# Calculated maximum gap near the Fermi level, distance to the site's neighbours and change in volume per atom of point defects in crystals that contain lanthanum

What follows is a table of maximum gap near the Fermi level, distance to the site's neighbours and change in volume per atom for 15 point defects in crystals that contain lanthanum, computed with VASP 6.6.1 at the r2SCAN level.

| crystal | crystal structure | defect | max. gap near the Fermi level (eV) | mean distance to neighbours (Å) | change in volume (%) |
|---|---|---|---|---|---|
| La2O3 | P-3m1 | 11.1% Si | 0.988 | 3.01 | 11.395 |
| KLaTi2O6 | P4/mmm | Na-doped, cell of 40 atoms | 2.306 | 2.81 | -0.561 |
| La3ScO6 | Amm2 | 8.33% F | 3.745 | 2.71 | 1.202 |
| LaNbO4 | I4_1/a | Sr-doped, cell of 24 atoms | 4.637 | 2.57 | 0.742 |
| La2TaNbO8 | C2 | Sr-doped, cell of 24 atoms | 4.179 | 2.56 | 0.628 |
| LaB3O6 | C2/c | Y-doped, cell of 40 atoms | 5.548 | 2.54 | -2.115 |
| LaCuSO | P4/nmm | Se-doped, cell of 32 atoms | 1.954 | 2.54 | 1.012 |
| LaTiNO2 | I2_12_12_1 | Y-doped, cell of 30 atoms | 1.821 | 2.37 | -0.894 |
| LaY2AlO6 | R3 | 16.7% N | 2.470 | 2.26 | 1.694 |
| KLaO2 | R-3m | Cr-doped, cell of 28 atoms | 2.818 | 2.13 | -5.110 |
| CaLa2RuO6 | R-3 | Ga-doped, cell of 40 atoms | 1.681 | 2.01 | -0.218 |
| CaLaAlO4 | I4mm | Zn-doped, cell of 35 atoms | 3.317 | 1.95 | 1.569 |
| LaYTa2O8 | C2 | Nb-doped, cell of 24 atoms | 4.231 | 1.89 | 0.048 |
| LaAlO3 | Cmcm | Ge-doped, cell of 30 atoms | 2.351 | 1.88 | 0.561 |
| LaYP2O8 | I-4m2 | 16.7% Ge | 5.692 | 1.74 | 2.017 |

There is no evident connection between the maximum gap near the Fermi level and the distance to the site's neighbours of the crystals listed here. The maximum gap near the Fermi level hardly separates Na-doped KLaTi2O6 (2.306 eV) from Ge-doped LaAlO3 (2.351 eV), while the distance to the site's neighbours does: 2.81 Å against 1.88 Å. Of all entries, LaYP2O8 with 16.7% Ge has the largest maximum gap near the Fermi level, at 5.692 eV, while La2O3 with 11.1% Si has the smallest maximum gap near the Fermi level, at 0.988 eV.